Here are the maximum shift of a host atom, outward shift of the neighbours and defect formation energy for 16 point defects in crystals that contain magnesium. All values were calculated with PET-OMat-S, using UPET 0.3.1.

```
crystal      crystal structure                                                                   defect  max. shift of a host atom (Å)  mean outward shift of neighbours (Å)  defect formation energy (eV)
Mg2AlIN2                 I-4m2                                      Mg-on-Al antisite, cell of 30 atoms                           0.20                                   0.2                           0.3
La3Mg3Ga2Tl                 P3                                      La-on-Mg antisite, cell of 27 atoms                           0.17                                   0.1                           0.6
Mg2Cu3Au                  R-3m  Cu vacancy, −0.75% biaxial strain in the (0001) plane, cell of 23 atoms                           0.08                                   0.0                           0.7
Mg3HgSeS3                   Pm                                             Se vacancy, cell of 31 atoms                           1.04                                  −0.1                           1.4
MgO                  rock salt                                              O vacancy, cell of 31 atoms                           0.01                                   0.0                           1.5
MgTe                  wurtzite                                             Mg vacancy, cell of 35 atoms                           0.17                                  −0.2                           1.6
MgCuP                     Pnma                                       Cu-on-P antisite, cell of 24 atoms                           0.14                                   0.0                           1.8
MgNi3C                   Pm-3m                                             Mg vacancy, cell of 34 atoms                           0.03                                   0.0                           2.1
Mg3Zn3SeS5                P3m1                                S vacancy (site 3 of 5), cell of 35 atoms                           0.24                                  −0.2                           4.2
Mg3ZnO4                   Cmmm                                             Zn vacancy, cell of 31 atoms                           0.12                                   0.1                           5.0
Mg4ZnS5                   C2/m                               Mg vacancy (site 1 of 2), cell of 29 atoms                           0.11                                   0.1                           5.0
Mg2ZnO3                  P-3m1                                             Zn vacancy, cell of 23 atoms                           0.09                                   0.1                           5.0
Mg2Zn3CdS6                P3m1                               Mg vacancy (site 2 of 2), cell of 35 atoms                           0.09                                  −0.1                           5.3
Mg3Zn4O7                   R3m                               Zn vacancy (site 2 of 4), cell of 41 atoms                           0.25                                   0.3                           5.4
MgZn4O5                   Imm2                               Zn vacancy (site 1 of 2), cell of 29 atoms                           0.25                                   0.2                           5.5
MgAlGaO4                  Imma                                             Ga vacancy, cell of 27 atoms                           0.19                                   0.2                           8.6
```

The maximum shift of a host atom does not follow the outward shift of the neighbours in any obvious pattern here. For the 4 crystals that contain sulfur, the average maximum shift of a host atom is 0.37 Å. For all the others it is 0.14 Å. Of all the crystals here, the Se vacancy in Mg3HgSeS3 has the largest maximum shift of a host atom (1.04 Å), while the O vacancy in MgO has the smallest (0.01 Å). These are neutral defects, and the energies count atoms as exchanged with the pure elements.